**Computed minimum direct gaps for crystals that contain sulfur**

Using G0W0@PBE in ABINIT, we calculated the minimum direct gaps of 14 crystals that contain sulfur, and the results are collected in the table below. The crystal structures had already been relaxed with PBEsol before these calculations were made. The mean atomic mass needs no calculation of this kind, as it follows from the formula alone.

| crystal | minimum direct gap (eV) | mean atomic mass (u) |
|---|---|---|
| Mg2SO (P4/mmm) | 4.7 | 24.2 |
| Na2S (antifluorite) | 4.3 | 26.0 |
| MgS (wurtzite) | 5.1 | 28.2 |
| Sc2CS (P3m1) | 2.1 | 33.5 |
| ZnS (wurtzite) | 3.4 | 48.7 |
| BaCa2S3 (P-3m1) | 4.0 | 52.3 |
| CaHfS3 (P3m1) | 2.5 | 62.9 |
| Y2Se2S (P-6m2) | 2.8 | 73.6 |
| Cd3SeS2 (P3m1) | 1.4 | 80.1 |
| Zn3Te2S (P3m1) | 1.0 | 80.6 |
| KAuS (Cmcm) | 3.4 | 89.4 |
| MgPb2SeS2 (P3m1) | 2.3 | 97.0 |
| Cd3Te2S (P3m1) | 0.8 | 104.1 |
| HgPb2SeS2 (P3m1) | 0.9 | 126.3 |

Where the mean atomic mass is higher, the minimum direct gap is usually smaller. One pair that breaks the pattern is KAuS and Sc2CS. Although KAuS has a higher mean atomic mass (89.4 u, compared with 33.5 u for Sc2CS), its minimum direct gap is larger (3.4 eV, compared with 2.1 eV). The 3 crystals that contain magnesium have a mean minimum direct gap of 4.0 eV, against 2.4 eV for the rest.